Calculated band gap, ionisation energy and electron affinity for a set of films that contain aluminium

Here we give the band gap, ionisation energy and electron affinity for 15 films that contain aluminium. These are calculated values, obtained with r2SCAN+D3(BJ) in VASP. All calculations start from structures previously relaxed with PBE.

\begin{tabular}{lrrrrr}
\hline
crystal & crystal structure & film & band gap (eV) & ionisation energy (eV) & electron affinity (eV) \\
\hline
Al2Ga3P5(11-20) & R3m & 5.8 Å & 0.8 & 5.8 & 5.01 \\
AlCuS2(110) & I-42d & 5.7 Å & 1.3 & 5.9 & 4.55 \\
Al4SbAsP2(11-20) & R3m & 10.1 Å & 0.7 & 5.2 & 4.52 \\
Al3AsP2(100) & I-4m2 & 7.9 Å & 1.6 & 5.8 & 4.26 \\
Al3As2P(11-20) & P3m1 & 8.0 Å & 1.5 & 5.8 & 4.22 \\
AlBSbAs(11-20) & R3m & 3.9 Å & 1.5 & 5.5 & 3.97 \\
AlInSbP(11-20) & P3m1 & 8.5 Å & 1.1 & 5.1 & 3.93 \\
AlGaInAs3(11-20) & P3m1 & 8.3 Å & 1.5 & 5.4 & 3.87 \\
AlIn2AsP2(11-20) & P3m1 & 8.3 Å & 1.7 & 5.6 & 3.87 \\
Al2TeC(11-20) & R3m & 11.0 Å & 0.9 & 4.7 & 3.85 \\
Al2AsP(11-20) & P3m1 & 7.9 Å & 2.1 & 5.9 & 3.81 \\
AlAs(10-10) & wurtzite & 14.0 Å & 1.8 & 5.6 & 3.78 \\
Al2CS(11-20) & R3m & 10.4 Å & 1.2 & 4.9 & 3.67 \\
Al2GaAs2N(100) & Imm2 & 3.8 Å & 2.6 & 5.9 & 3.36 \\
Al2O3(0001) & R-3c & 17.5 Å & 5.6 & 6.9 & 1.31 \\
\hline
\end{tabular}

Al2O3(0001) has the largest band gap in the set, at 5.6 eV, while the smallest band gap belongs to Al4SbAsP2(11-20), at 0.7 eV. Crystals with a larger band gap tend to have a higher ionisation energy as well, though not without exceptions. Compare AlAs(10-10) and AlCuS2(110). The band gap of AlAs(10-10) (1.8 eV) is larger than that of AlCuS2(110) (1.3 eV), but the ionisation energy of AlAs(10-10) (5.6 eV) is lower than that of AlCuS2(110) (5.9 eV). Likewise, AlGaInAs3(11-20) has a larger band gap than Al2Ga3P5(11-20) (1.5 eV and 0.8 eV), and yet the ionisation energy is lower for AlGaInAs3(11-20), with 5.4 eV as opposed to 5.8 eV for Al2Ga3P5(11-20).